For 9 crystals of four elements, the band gap, formation energy, mean nearest-neighbour distance and minimum optical phonon frequency were calculated with PBEsol in the unnamed code. The results are given below.

| crystal | structure | band gap (eV) | formation energy (eV/atom) | mean nearest-neighbour distance (Å) | min. optical phonon at Γ (cm⁻¹) |
|---|---|---|---|---|---|
| TiTaMo2Si4 | Pmm2 | 0.0 | −0.40 | 2.55 | 38.24 |
| Al6NiCuPt2 | P3m1 | 0.0 | −0.72 | 2.47 | 71.65 |
| TiAlCoRu | F-43m | 0.0 | −0.73 | 2.55 | 248.03 |
| LiYRhSb | F-43m | 0.8 | −0.87 | 2.84 | 136.84 |
| Ti3TaCN3 | P-6m2 | 0.0 | −1.34 | 2.05 | 130.61 |
| Ba2ZrTiSe6 | Fm-3m | 0.0 | −1.53 | 2.72 | −59.21 |
| Mg2ZnCdO4 | P3m1 | 0.8 | −1.92 | 1.99 | 49.15 |
| CaZrAl2O6 | R32 | 3.7 | −3.15 | 1.93 | −197.03 |
| Ba2ZrTiO6 | Fm-3m | 2.4 | −3.30 | 2.17 | 109.60 |

There is an inverse tendency: where the formation energy is higher, the band gap is usually smaller. The tendency does not hold for LiYRhSb and Ba2ZrTiSe6. Although LiYRhSb has a higher formation energy (−0.87 eV/atom against −1.53 eV/atom), its band gap is larger (0.8 eV against 0.0 eV). With PBEsol, calculated band gaps usually fall below the measured ones. Negative entries in the phonon table denote imaginary frequencies. Their presence shows that the structure is not stable in this form.